## Maximum zone-centre phonon frequency without LO shift, formation energy and band gap for a set of crystals of space group I-4

Calculated values of maximum zone-centre phonon frequency without LO shift, formation energy and band gap are reported here for 19 crystals of space group I-4. All calculations used PBEsol as implemented in VASP 6.6.1.

\begin{tabular}{lrrr}
\hline
crystal & max. phonon at Γ, no LO shift (cm⁻¹) & formation energy (eV/atom) & band gap (eV) \\
\hline
Si9Sn & 497 & 0.04 & 0.475 \\
SbPS4 & 520 & -0.15 & 0.368 \\
GaInHgTe4 & 211 & -0.26 & 0.589 \\
MgCdSi2P4 & 478 & -0.31 & 1.334 \\
MgIn2GeN4 & 676 & -0.34 & 0.866 \\
In2AgAuS4 & 308 & -0.36 & 0.000 \\
CdAgAuSiS4 & 486 & -0.38 & 0.564 \\
AlGaIn2N4 & 670 & -0.52 & 0.951 \\
LiCdAgSiSe4 & 420 & -0.56 & 1.070 \\
BeCd4Se5 & 456 & -0.59 & 0.955 \\
LiIn2AgSe4 & 333 & -0.61 & 0.763 \\
AlAgSiS4 & 517 & -0.72 & 2.785 \\
LiBePS4 & 575 & -0.75 & 2.614 \\
ZnAl2Se4 & 373 & -0.80 & 2.201 \\
Li2AlGaSe4 & 357 & -0.97 & 2.499 \\
ZrTiS4 & 412 & -1.12 & 1.506 \\
HfSi5N8 & 957 & -1.15 & 3.344 \\
GaPO4 & 1034 & -2.21 & 4.799 \\
BaSrW2O8 & 918 & -2.68 & 4.414 \\
\hline
\end{tabular}

Crystals with a larger band gap tend to have a lower formation energy. The tendency does not hold for MgCdSi2P4 compared with LiIn2AgSe4. With band gap values of 1.334 eV and 0.763 eV, their formation energies are -0.31 eV/atom and -0.61 eV/atom, so the formation energy of MgCdSi2P4 is higher. The highest formation energy in the table belongs to Si9Sn (0.04 eV/atom), the lowest to BaSrW2O8 (-2.68 eV/atom). The band gaps here come from PBEsol, which usually gives smaller values than measurement.